# Screening crystals that contain fluorine by mean nearest-neighbour distance and band gap

Here we give the mean nearest-neighbour distance and band gap for 16 crystals that contain fluorine. These are calculated values, obtained with PW91 in GPAW 26.7.0.

| crystal | structure | mean nearest-neighbour distance (Å) | band gap (eV) |
|---|---|---|---|
| AlF3 | ReO3 type | 1.82 | 7.5 |
| ZrNiF6 | Fm-3m | 2.01 | 1.7 |
| YSc2F9 | Cmmm | 2.04 | 6.2 |
| Sc2BiF9 | Cmmm | 2.06 | 4.5 |
| VF2 | rutile | 2.09 | 0.8 |
| InF3 | R-3c | 2.10 | 4.1 |
| InTlF6 | R-3 | 2.11 | 2.8 |
| MgF2 | fluorite | 2.16 | 6.3 |
| BaLiF3 | cubic perovskite | 2.19 | 6.6 |
| NaF | rock salt | 2.34 | 6.2 |
| Na4HF3 | Pm-3m | 2.35 | 5.3 |
| Na4H3F | Pm-3m | 2.39 | 3.9 |
| SrCdF4 | P4/mmm | 2.42 | 4.0 |
| PbF2 | fluorite | 2.59 | 4.4 |
| BaSrF4 | P4/mmm | 2.59 | 6.5 |
| BaClF | P4/nmm | 2.86 | 5.5 |

We see no consistent pattern linking band gap to mean nearest-neighbour distance among these crystals. The largest band gap in the table, 7.5 eV, is found for AlF3. At the other end, VF2 has the smallest band gap, 0.8 eV. With PW91, calculated band gaps usually come out smaller than measured values.